**Calculated minimum direct gaps, crystals that contain boron**

The following table holds minimum direct gaps of 9 crystals that contain boron, as computed with HSE06 in VASP 6.6.1. The structures come from an earlier relaxation with rVV10, a different method from the one used here. We take the mean atomic mass from the formula, not from the calculations.

```
crystal   structure  minimum direct gap (eV)  mean atomic mass (u)
BN            P-6m2                      5.8                    12
BN             Fmm2                      5.9                    12
AlB3N4         Amm2                      4.2                    14
AlBN2         P-6m2                      3.7                    16
AlB2PN2          Cm                      2.4                    18
BP         P6_3/mmc                      0.6                    21
AlB2AsN2         Cm                      2.2                    25
AlB2SbN2         Cm                      1.8                    33
BAs            Fmm2                      1.1                    43
```

- The table shows the minimum direct gap mostly running against the mean atomic mass: higher mean atomic mass, smaller minimum direct gap.
- AlB2SbN2 and BP do not fit the tendency. With the higher mean atomic mass (33 u against 21 u), AlB2SbN2 still has the larger minimum direct gap (1.8 eV against 0.6 eV).
- The minimum direct gap declines steadily down the group: AlB2PN2 2.4 eV, AlB2AsN2 2.2 eV, AlB2SbN2 1.8 eV. Only one element differs between neighbours.
- The minimum direct gap spans from 0.6 eV for BP to 5.9 eV for BN (Fmm2).